Values of formation energy and band gap for crystals that contain oxygen

The formation energy and band gap shown here for 6 crystals that contain oxygen come from PBEsol calculations run in GPAW. The mean atomic mass is taken from the formula rather than from the calculations.

| crystal | structure | mean atomic mass (u) | formation energy (eV/atom) | band gap (eV) |
|---|---|---|---|---|
| HfSi3O8 | P3m1 | 33 | −2.8133 | 4.633 |
| BaSrO4 | I422 | 48 | −1.7628 | 2.287 |
| La2AlBiO6 | I4/m | 61 | −2.6640 | 1.674 |
| Bi2Se2O | P4/nmm | 118 | −0.6647 | 0.702 |
| Ca2MnPbO6 | I4/m | 44 | −1.9998 | 0.486 |
| Hf5As5O2 | C2/m | 108 | −1.4024 | 0.000 |

Bi2Se2O comes out on top for formation energy with −0.6647 eV/atom, while HfSi3O8 sits at the bottom with −2.8133 eV/atom. Crystals with a higher mean atomic mass tend to have a higher formation energy as well. Not every pair fits. The mean atomic mass of La2AlBiO6 is higher than that of BaSrO4 (61 u against 48 u), and still the formation energy of La2AlBiO6 is lower (−2.6640 eV/atom against −1.7628 eV/atom).